Calculations with PBEsol in VASP 6.6.1 gave refractive index, static permittivity, band gap and effective electron mass for 7 crystals of space group R3m, as tabulated below.

| crystal | long-wavelength refractive index | static relative permittivity | band gap (eV) | electron mass (mₑ) |
|---|---|---|---|---|
| BaSrIN | 2.470 | 19.97 | 1.486 | 0.53 |
| NbCu3Te3Se | 3.155 | 10.32 | 0.824 | 0.96 |
| NaPCO | 1.731 | 9.68 | 2.509 | 1.48 |
| VCu3SeS3 | 2.798 | 8.21 | 0.956 | 1.60 |
| B12AsP | 2.769 | 8.02 | 2.495 | 0.36 |
| NbCu3SeS3 | 2.649 | 7.29 | 1.540 | 1.16 |
| TaCu3SeS3 | 2.584 | 6.93 | 1.773 | 1.20 |

The highest refractive index in the table belongs to NbCu3Te3Se at 3.155, the lowest to NaPCO at 1.731. The table shows a tendency for band gap to be smaller where refractive index is higher. B12AsP and BaSrIN run against this tendency. B12AsP has the higher refractive index, 2.769 against 2.470, yet its band gap is larger: 2.495 eV against 1.486 eV. Mean refractive index is 2.796 for the 4 crystals that contain selenium and 2.323 for the rest.